Here are 12 crystals of two elements. The density of states near the Fermi level, maximum atomic spin moment and Fermi velocity in each row come from revPBE calculations run in GPAW. The geometries come from an earlier relaxation with PBEsol, not from the method used for the values.

```
crystal    structure  DOS within 0.2 eV of the Fermi level (states/eV per atom)  max. spin moment of an atom (μB)  mean Fermi velocity (×10⁵ m/s)
FeSi     zinc blende                                                        1.5                             1.073                            1.99
CoPt          P4/mmm                                                        1.1                             1.879                            4.03
FeW3            R-3m                                                        0.8                             2.180                            4.58
VPt3      Cu3Au type                                                        1.1                             1.387                            2.66
FeO         P4_2/mmc                                                        0.9                             1.881                            1.67
AlFe       CsCl type                                                        1.1                             0.706                            3.28
AgRu            Cmmm                                                        1.2                             0.689                            4.00
CoCu3     Cu3Au type                                                        0.9                             1.314                            2.37
MnPt          P4/mmm                                                        0.5                             3.687                            5.33
IrRu            Cmmm                                                        1.5                             0.663                            4.82
CrN        rock salt                                                        1.2                             2.091                            2.28
FeCo3         P4/mmm                                                        1.0                             2.422                            3.23
```

Crystals with a larger maximum atomic spin moment mostly have a lower density of states near the Fermi level. CoCu3 and CrN are one counterexample. The maximum atomic spin moment of CrN (2.091 μB) is larger than that of CoCu3 (1.314 μB), but the density of states near the Fermi level of CrN (1.2 states/eV per atom) is higher than that of CoCu3 (0.9 states/eV per atom). Another pair that does not fit is FeSi and AgRu. With 1.073 μB against 0.689 μB, FeSi has the larger maximum atomic spin moment. Its density of states near the Fermi level, however, is higher: 1.5 states/eV per atom for FeSi against 1.2 states/eV per atom for AgRu.